A comparison of volume per atom and formation energy across crystals that contain tantalum

Calculations with PBEsol, performed in GPAW, provide the volume per atom and formation energy of the 13 crystals that contain tantalum gathered in the following table.

```
crystal,volume per atom (Å³),formation energy (eV/atom)
Li3TaTe2Se2 (Cc),32.265,-0.777
TaAl3 (I4/mmm),15.645,-0.319
Ti2TaAl8W (Imm2),15.476,-0.266
TaCu (R-3m),15.107,0.273
TaSiGe (C2),15.098,-0.435
Ti2TaRu3 (Cmmm),14.603,-0.601
TaVS2 (R-3m),14.261,-0.577
Sr4Sc2TaNbO12 (I4/mmm),13.161,-3.182
TaNi3 (Fm-3m),12.117,-0.193
Ti2TaSiC2 (P3m1),12.076,-0.848
TaNb5N6 (Pmm2),10.608,-1.359
TiTaAl2C4 (C2/m),10.123,-0.143
TaVCN (Pmn2_1),9.944,-0.748
```

There is no evident connection here between the formation energy and the volume per atom. The highest formation energy in the table belongs to TaCu (0.273 eV/atom), and the lowest to Sr4Sc2TaNbO12 (-3.182 eV/atom).